**Crystals of four elements: elastic constant C44, elastic constant C11 and elastic constant C33**

Below you'll find 12 crystals of four elements with their elastic constant C44, elastic constant C11 and elastic constant C33. These are calculated values. The method was MACE-MPA-0, run in MACE. The mean atomic mass was not calculated. It is read off from the formula of each crystal.

| crystal | structure | mean atomic mass (u) | C44 (GPa) | C11 (GPa) | C33 (GPa) |
|---|---|---|---|---|---|
| TiIrRuW | P4mm | 131 | 109 | 225 | 313.09 |
| Al4Bi2SbAs | P-4m2 | 90 | 26 | 78 | 73.85 |
| Ti2NiPtGe2 | R3m | 82 | 54 | 225 | 241.08 |
| Fe2Co2Ni3Pt | P4mm | 75 | 126 | 279 | 256.66 |
| Mn2AlGaIn2 | P4mm | 73 | 17 | 103 | 133.67 |
| Ga7BiAs3N3 | R3m | 69 | 12 | 69 | 76.69 |
| Sc2Hf2InN5 | R-3m | 63 | 22 | 336 | 241.86 |
| Ti12In2SiSn | P-6m2 | 59 | 44 | 146 | 223.97 |
| HfNb2V3N6 | P3m1 | 50 | 111 | 380 | 388.28 |
| Sc2AlInN4 | I4/mmm | 36 | 145 | 338 | 352.24 |
| LaCr2BO6 | R32 | 35 | 32 | 263 | 220.21 |
| MgZrB2O6 | R-3 | 23 | 60 | 288 | 173.19 |

The highest elastic constant C44 belongs to Sc2AlInN4, with 145 GPa. The lowest belongs to Ga7BiAs3N3, with 12 GPa. Crystals with a higher elastic constant C33 mostly have a higher elastic constant C44 as well. It is a tendency, not a strict rule. Sc2Hf2InN5 and MgZrB2O6 go against this. Sc2Hf2InN5 has the higher elastic constant C33, 241.86 GPa against 173.19 GPa. Yet its elastic constant C44 is lower, 22 GPa against 60 GPa.